On the formation energy, net spin moment per atom, mean nearest-neighbour distance and density of states near the Fermi level of crystals that contain strontium

In the table that follows, 9 crystals that contain strontium are listed together with their formation energy, net spin moment per atom, mean nearest-neighbour distance and density of states near the Fermi level, as calculated with PBE in CP2K.

| crystal | structure | formation energy (eV/atom) | net moment per atom (μB) | mean nearest-neighbour distance (Å) | DOS within 0.2 eV of the Fermi level (states/eV per atom) |
|---|---|---|---|---|---|
| Ba2SrIrO6 | Fm-3m | -2.094 | 0.289 | 2.2126 | 0.19 |
| Sr2RuPbO6 | I4/m | -1.736 | 0.242 | 2.1399 | 0.17 |
| Sr2TiRuO6 | I4/m | -2.491 | 0.200 | 2.1296 | 0.58 |
| Sr2ZrRuO6 | C2/m | -2.553 | 0.200 | 2.1342 | 0.27 |
| BaSrHfRuO6 | F-43m | -2.603 | 0.200 | 2.1974 | 0.27 |
| Sr2HfRuO6 | I4/m | -2.617 | 0.200 | 2.1468 | 0.28 |
| BaSrTiRuO6 | F-43m | -2.459 | 0.200 | 2.1607 | 0.24 |
| Sr2NbRuO6 | I4/m | -2.416 | 0.100 | 2.1426 | 0.33 |
| Sr2TaRuO6 | C2/m | -2.526 | 0.099 | 2.1165 | 0.34 |

The values of the density of states near the Fermi level extend from 0.17 states/eV per atom, obtained for Sr2RuPbO6, up to 0.58 states/eV per atom, obtained for Sr2TiRuO6. The density of states near the Fermi level tends to be lower where the net spin moment per atom is larger. Comparison of Sr2TiRuO6 with Sr2NbRuO6 shows a departure from this pattern. The net spin moment per atom of Sr2TiRuO6 is larger (0.200 μB compared with 0.100 μB), whereas its density of states near the Fermi level is higher (0.58 states/eV per atom compared with 0.33 states/eV per atom). It should be kept in mind that these calculations say nothing about whether all of the crystals can be made. Some of them exist only on paper.